### Table of distance to the site's neighbours and change in volume per atom for point defects in crystals that contain tin

The table below lists the distance to the site's neighbours and change in volume per atom of 11 point defects in crystals that contain tin. All values were calculated with r2SCAN+D3(BJ) in VASP.

```
crystal    crystal structure                      defect  mean distance to neighbours (Å)  change in volume (%)
ZrSnSe4                P-3m1  Ti-doped, cell of 24 atoms                            2.604                  -1.8
GeSn                   P-3m1                       25% P                            2.531                  -1.3
ZrSnSe2S2               P3m1  In-doped, cell of 24 atoms                            2.682                  -0.1
TiSnSe2S2               P3m1  As-doped, cell of 24 atoms                            2.671                   0.6
TiSnS4                 P-3m1  In-doped, cell of 24 atoms                            2.592                   0.8
In2CdSnO6              P-3m1                    12.5% Hg                            2.322                   1.0
SnTeS                   P3m1                    8.33% Ga                            2.852                   1.1
GeSnS4                  P3m1                    6.25% Cl                            2.656                   1.1
Sn2Se3S                 P2/m                      25% Sb                            2.697                   1.4
Sn4Se7S                   Pm   I-doped, cell of 24 atoms                            3.047                   3.2
ZrSn3S8                 C2/m                    12.5% Sb                            2.913                   7.1
```

As a rule, a larger distance to the site's neighbours goes with a larger change in volume per atom, though the rule need not hold for every pair. One exception is Ti-doped ZrSnSe4. Its distance to the site's neighbours of 2.604 Å exceeds the 2.322 Å of In2CdSnO6 with 12.5% Hg, but its change in volume per atom (-1.8 %) is smaller than that of In2CdSnO6 with 12.5% Hg (1.0 %). At 7.1 %, the change in volume per atom of ZrSn3S8 with 12.5% Sb is the largest in the table. At the other end stands Ti-doped ZrSnSe4, with -1.8 %. Of the crystals in the table, 8 contain sulfur. Their change in volume per atom averages 1.9 %, against -0.7 % for the others.